# Crystals of three elements compared by bulk modulus, mean nearest-neighbour distance, shear modulus and Poisson's ratio

This table holds calculated values of bulk modulus, mean nearest-neighbour distance, shear modulus and Poisson's ratio for 10 crystals of three elements. The calculations used MACE-MPA-0 and were run in MACE.

```
crystal            bulk modulus (GPa)  mean nearest-neighbour distance (Å)  shear modulus (GPa)  Poisson's ratio
Sc2TeS2 (Immm)                  42.76                                 2.64                30.25            0.214
Ta3AsP2 (Cm)                   206.14                                 2.52               125.88            0.246
Li4SiO4 (Cmcm)                  88.43                                 1.80                53.91            0.247
ScPO4 (Cmmm)                   207.37                                 1.77               123.90            0.251
AlGa2As3 (Cc)                   72.06                                 2.48                32.88            0.302
V2Zn3Al3 (C222)                113.64                                 2.60                49.66            0.309
MgBeO2 (Cm)                    144.85                                 1.75                61.95            0.313
Co21Ni2B6 (Fm-3m)              228.28                                 2.11                96.93            0.314
CrGaCo2 (Heusler)              172.65                                 2.48                64.93            0.333
Pt6Si2Ge (P31m)                180.12                                 2.45                40.36            0.396
```

The shear modulus spans from 30.25 GPa for Sc2TeS2 to 125.88 GPa for Ta3AsP2. Crystals with a higher bulk modulus mostly have a higher shear modulus as well. Compare Co21Ni2B6 and Ta3AsP2: the bulk modulus is 228.28 GPa for Co21Ni2B6 and 206.14 GPa for Ta3AsP2, while the shear modulus is 96.93 GPa and 125.88 GPa. Against the tendency, the shear modulus of Co21Ni2B6 is lower.